Calculated formation energies for crystals of four elements

The table lists the formation energies of 12 crystals of four elements, calculated with PBE in CP2K 2026.2. Unlike the other columns, the mean atomic mass follows directly from the formula.

```
crystal	formation energy (eV/atom)	mean atomic mass (u)
Sr2ZrSnO6 (P4/mcc)	-2.7033	48.12
HfTi2TaO8 (Pmmm)	-3.0694	48.60
ZrTi2Pb3S9 (P-3m1)	-0.8829	73.14
Ba4TiSn3O12 (Im-3m)	-2.3102	57.27
Si5GeP7N (Pm)	-0.2061	31.71
Sc3CdAg2Sn3 (Amm2)	-0.3862	91.02
Si5GeP2N6 (Pm)	-0.4871	25.65
AlIn4As2P3 (R3m)	-0.2840	72.90
SnPb7Se4S4 (Cmmm)	-0.5336	125.83
ScAlGaN3 (P3m1)	-0.9954	30.61
Zr3Hf2Ti3Si8 (Pmm2)	-0.5105	62.43
Ti3V3Tl2C2 (P-4m2)	-0.2427	72.92
```

Si5GeP7N has the highest formation energy in the table, −0.2061 eV/atom, and HfTi2TaO8 the lowest, −3.0694 eV/atom. The mean atomic mass and the formation energy show no clear relation in this table. The mean formation energy is −2.6943 eV/atom for the 3 crystals that contain oxygen and −0.5032 eV/atom for all others.